Using MACE-MPA-0 as implemented in MACE, we computed the Young's modulus and mean nearest-neighbour distance of 7 crystals that contain nitrogen. The table below summarizes these values.

| crystal | structure | Young's modulus (GPa) | mean nearest-neighbour distance (Å) |
|---|---|---|---|
| Zr3HfV2N6 | P-3m1 | 281 | 2.20 |
| TaMoN2 | P-6m2 | 391 | 2.19 |
| SrSbNO2 | I4/mcm | 210 | 2.18 |
| Sn3N4 | P31c | 108 | 2.05 |
| YAl4GaN6 | C2 | 229 | 2.02 |
| Sc2AlGaN4 | P3m1 | 155 | 1.99 |
| HfSiN2O | Cc | 137 | 1.73 |

- The Young's modulus and the mean nearest-neighbour distance largely move together, so a higher Young's modulus mostly comes with a larger mean nearest-neighbour distance.
- An exception is Sc2AlGaN4: its Young's modulus is higher than that of Sn3N4 (155 GPa against 108 GPa), yet its mean nearest-neighbour distance is smaller (1.99 Å against 2.05 Å).
- The values of the mean nearest-neighbour distance span from 1.73 Å, found for HfSiN2O, to 2.20 Å, found for Zr3HfV2N6.